Table of volume per atom, band gap and density for crystals that contain magnesium

For 7 crystals that contain magnesium, we calculated the volume per atom, band gap and density with PBEsol, using Quantum ESPRESSO 7.5. The results are collected in the table.

\begin{tabular}{lrrr}
\hline
crystal & volume per atom (Å³) & band gap (eV) & density (g/cm³) \\
\hline
MgHg3Te4 (Cm) & 34.432 & 0.000 & 6.85 \\
MgHgTe2 (P3m1) & 34.081 & 0.246 & 5.85 \\
MgZnAl4Te8 (F-43m) & 27.767 & 0.592 & 5.20 \\
Mg7CdTe2S6 (P3m1) & 25.182 & 0.693 & 3.01 \\
Mg2Cd2TeSe3 (P3m1) & 28.808 & 0.875 & 4.60 \\
MgTiCdSnO6 (R3) & 11.566 & 2.586 & 5.73 \\
SrCaMg2O8 (P-1) & 11.475 & 2.962 & 3.67 \\
\hline
\end{tabular}

With 2.962 eV, the band gap of SrCaMg2O8 is the largest in this table. The band gap of MgHg3Te4, 0.000 eV, is the smallest. As a tendency, a crystal with a larger volume per atom has a smaller band gap. Mg2Cd2TeSe3 and MgZnAl4Te8 go against this tendency. The volume per atom is 28.808 Å³ for Mg2Cd2TeSe3 and 27.767 Å³ for MgZnAl4Te8, so it is larger for Mg2Cd2TeSe3, but the band gap of Mg2Cd2TeSe3 is larger: 0.875 eV compared with 0.592 eV. The calculations say nothing about whether each of these crystals can be made. Some of them have so far existed only on paper.